# Maximum atomic spin moment and distance to the site's neighbours for a set of point defects in crystals that contain copper

All the values in the table below come from calculations, not measurements: PBEsol in VASP was used to work out the maximum atomic spin moment and distance to the site's neighbours of 13 point defects in crystals that contain copper.

| crystal | crystal structure | defect | max. spin moment of an atom (μB) | mean distance to neighbours (Å) |
|---|---|---|---|---|
| Li2CuO2 | Immm | Fe-doped, cell of 25 atoms | 2.440 | 1.86 |
| AlCuO2 | R-3m | Zn-doped, +0.8% biaxial strain in the (0001) plane, cell of 28 atoms | 0.118 | 2.06 |
| NbCu3S4 | P-43m | Co-doped, cell of 32 atoms | 1.535 | 2.25 |
| GaInCu2Se4 | I-4 | Ni-doped, cell of 32 atoms | 0.637 | 2.33 |
| MnCu2SnS4 | I-42m | 12.5% Pd | 3.891 | 2.36 |
| Cu2ZnSnSe4 | I-4 | V-doped, cell of 32 atoms | 1.262 | 2.38 |
| TaCu2AgSe4 | P-42m | Mo-doped, cell of 32 atoms | 0.636 | 2.42 |
| AlNi6Cu | P4/mmm | Pd-doped, cell of 32 atoms | 0.390 | 2.51 |
| Co3Cu2 | P-3m1 | 16.7% Ru | 1.603 | 2.52 |
| NiCu | R-3m | 25% Au | 0.283 | 2.54 |
| NiCu8Pt3 | Pmmm | 12.5% Co | 1.854 | 2.57 |
| Al4CoCu2Ir | P4mm | 6.25% Ge | 0.460 | 2.59 |
| AlCoCu | P3m1 | 11.1% Pt | 0.994 | 2.62 |

Sorting the table by maximum atomic spin moment does not put the distance to the site's neighbours into any recognisable order. The distance to the site's neighbours ranges from 1.86 Å for Fe-doped Li2CuO2 up to 2.62 Å for AlCoCu with 11.1% Pt.